### Crystals with the rock-salt structure: volume per atom and density

The table lists the volume per atom and density of 10 crystals with the rock-salt structure, calculated with BLYP+D4 in GPAW. The mean atomic mass does not come from the calculations. It follows from the formula.

```
crystal  volume per atom (Å³)  mean atomic mass (u)  density (g/cm³)
MnS                      15.3                 43.50             4.71
SnSe                     29.7                 98.84             5.53
AgBr                     24.3                 93.89             6.41
TiTe                     22.4                 87.73             6.50
InTe                     30.6                121.21             6.59
ZrC                      13.0                 51.62             6.59
SnAs                     24.1                 96.82             6.66
PbS                      28.8                119.63             6.91
GaN                       9.5                 41.87             7.31
HfN                      11.7                 96.25            13.70
```

In most pairs of crystals, the one with the larger volume per atom also has the higher mean atomic mass. Compare MnS with HfN: MnS has the larger volume per atom (15.3 Å³ versus 11.7 Å³) but the lower mean atomic mass (43.50 u versus 96.25 u). Of all entries, InTe reaches the largest volume per atom (30.6 Å³), while GaN stays at the smallest (9.5 Å³).